Crystals of three elements and their elastic constant C11, density and mean nearest-neighbour distance

The table below holds 8 crystals of three elements. Its columns give the elastic constant C11, density and mean nearest-neighbour distance. The values come from calculations with LAK in VASP 6.6.1.

| crystal | C11 (GPa) | density (g/cm³) | mean nearest-neighbour distance (Å) |
|---|---|---|---|
| KPbCl3 (cubic perovskite) | 56.7 | 3.17 | 3.0836 |
| BaHF (half-Heusler) | 74.0 | 4.17 | 2.7291 |
| Ba4TeSe3 (Pm-3m) | 83.0 | 4.75 | 3.4174 |
| Ba4Se3S (Pm-3m) | 90.1 | 4.60 | 3.3290 |
| LiSrH3 (cubic perovskite) | 112.0 | 2.91 | 2.0667 |
| CsAlO2 (Fd-3m) | 142.7 | 4.69 | 2.1706 |
| YGaN2 (P-4m2) | 216.1 | 5.14 | 2.0936 |
| CaSnO3 (cubic perovskite) | 322.1 | 5.24 | 2.1830 |

- The density and the elastic constant C11 tend to go together. A higher density mostly comes with a higher elastic constant C11.
- Compare BaHF with LiSrH3. The density of BaHF is higher, 4.17 g/cm³ against 2.91 g/cm³. But the elastic constant C11 of BaHF is lower, 74.0 GPa against 112.0 GPa.
- Split the table into two groups. The 3 crystals that contain barium average 82.4 GPa in elastic constant C11. The rest average 169.9 GPa.